# Computed distance to the site's neighbours and change in volume per atom across point defects in crystals that contain lead

In the following table, 9 point defects in crystals that contain lead are compared by their distance to the site's neighbours and change in volume per atom, each value calculated with MACE-MPA-0 in MACE.

| crystal | crystal structure | defect | mean distance to neighbours (Å) | change in volume (%) |
|---|---|---|---|---|
| PbO2 | Pa-3 | Cl-doped, cell of 24 atoms | 2.6279 | 4.66 |
| Ba2PbO4 | I4/mmm | 5% F | 2.5608 | 1.81 |
| Pb3SeS2 | I4/mmm | Cl-doped, cell of 30 atoms | 3.1510 | 0.27 |
| Sn3PbTe4 | Cmmm | Sb-doped, cell of 32 atoms | 3.1467 | 0.01 |
| Pb2SeS | Pm | 12.5% As | 2.9950 | -0.61 |
| Li2GePbS4 | I-42m | Si-doped, cell of 32 atoms | 2.1435 | -0.72 |
| Sn4PbSe5 | I4/mmm | 12.5% Ga | 3.0208 | -1.69 |
| Pb4Se3S | P4/mmm | 25% Au | 3.0150 | -3.46 |
| PbSe | rock salt | 25% Ag | 3.0273 | -8.18 |

Here, change in volume per atom and distance to the site's neighbours vary without any clear connection between them. A mean change in volume per atom of -2.73 % is found for the 5 crystals that contain selenium, compared with 1.44 % for the others. Among these crystals, the largest change in volume per atom belongs to Cl-doped PbO2 (4.66 %) and the smallest change in volume per atom to PbSe with 25% Ag (-8.18 %).